## Crystals of space group P3m1: minimum direct gap and effective electron mass

We calculated the minimum direct gap and effective electron mass of 11 crystals of space group P3m1 with LDA, using FLEUR, and collected the results in the table below. The crystal structures were relaxed beforehand with PBEsol. The mean atomic mass is not a calculated result. It follows from the formula.

\begin{tabular}{lrrr}
\hline
crystal & minimum direct gap (eV) & mean atomic mass (u) & electron mass (mₑ) \\
\hline
Al6Sb3As2P & 0.38 & 59.00 & 0.22 \\
Al2InSb3 & 0.51 & 89.01 & 0.04 \\
Al3SbAs2 & 0.55 & 58.76 & 0.09 \\
LaAlInN3 & 0.63 & 53.79 & 0.46 \\
InBN2 & 0.85 & 38.41 & 0.19 \\
MgCd2S3 & 1.36 & 57.55 & 0.15 \\
MgZnSe2 & 1.46 & 61.91 & 0.12 \\
MgZnO2 & 1.74 & 30.42 & 0.25 \\
ScAlGaN3 & 1.92 & 30.61 & 0.46 \\
ScInO3 & 2.15 & 41.55 & 0.35 \\
Si2SnC3 & 2.47 & 35.15 & 0.31 \\
\hline
\end{tabular}

Where the mean atomic mass is higher, the minimum direct gap is usually smaller. MgZnSe2 and LaAlInN3 are an exception. MgZnSe2 has a higher mean atomic mass than LaAlInN3 (61.91 u and 53.79 u), but a larger minimum direct gap (1.46 eV and 0.63 eV). The 3 crystals that contain antimony have a mean minimum direct gap of 0.48 eV, the rest one of 1.57 eV.